The following table gives the defect formation energy, gap between filled and empty levels and outward shift of the neighbours of 6 point defects in crystals that contain silicon. Every value in it was calculated with r2SCAN in VASP 6.6.1.

```
crystal	crystal structure	defect	defect formation energy (eV)	gap between filled and empty levels (eV)	mean outward shift of neighbours (Å)
Si9Sn	Cm	Si vacancy (site 3 of 9), cell of 29 atoms	2.349	0.00	-0.6
Si	diamond	Si vacancy, cell of 53 atoms	3.530	0.00	-0.1
Si6Ge	R3m	Si-on-Ge antisite (site 2 of 2), cell of 42 atoms	-0.004	0.73	0.0
SiGe	P-6m2	Ge-on-Si antisite, cell of 36 atoms	-0.045	0.55	0.0
SiGe3	P2_1/m	Ge-on-Si antisite, cell of 32 atoms	0.080	0.26	0.0
Si13Ge3	R3m	Si vacancy (site 3 of 5), cell of 31 atoms	3.216	0.47	0.2
```

Where the gap between filled and empty levels is larger, the defect formation energy is mostly lower. Compare the Si-on-Ge antisite in Si6Ge and the Ge-on-Si antisite in SiGe. The gap between filled and empty levels is 0.73 eV for the Si-on-Ge antisite in Si6Ge and 0.55 eV for the Ge-on-Si antisite in SiGe, the defect formation energy -0.004 eV and -0.045 eV. Here the crystal with the larger gap between filled and empty levels has the higher defect formation energy, contrary to the trend.

All defects here carry no charge. Their energies assume that atoms are exchanged with the pure elements.